Using CP2K with optB88-vdW, we obtained the lattice parameter b, lattice parameter a and formation energy of 9 crystals of space group P2/m that contain tellurium, listed below. Unlike the other columns, the mean atomic mass follows from the composition.

```
crystal,b (Å),mean atomic mass (u),a (Å),formation energy (eV/atom)
ZnHgPb6Te8,4.71,158.12,8.115,-0.360
CaScBiTe2Se2,4.31,101.02,7.111,-1.163
ZrSnTe4,4.04,120.06,6.687,-0.480
HfSnTe4,4.03,134.60,6.727,-0.463
TaPtTe4,3.95,147.74,6.368,-0.206
ZrHfTi2Te8,3.93,115.52,6.786,-0.909
PtMoTe4,3.83,133.57,6.024,-0.082
MoSnTe4,3.79,120.84,6.317,-0.050
PdMoTe4,3.78,118.80,6.046,-0.071
```

The lattice parameter a ranges from 6.024 Å for PtMoTe4 to 8.115 Å for ZnHgPb6Te8. As a general tendency, the lattice parameter b is larger in crystals whose lattice parameter a is larger. An exception appears for ZrHfTi2Te8 and ZrSnTe4, where ZrHfTi2Te8 has the larger lattice parameter a (6.786 Å against 6.687 Å) but a smaller lattice parameter b (3.93 Å against 4.04 Å). On average, the lattice parameter a is 6.129 Å for the 3 crystals that contain molybdenum and 6.966 Å for the others.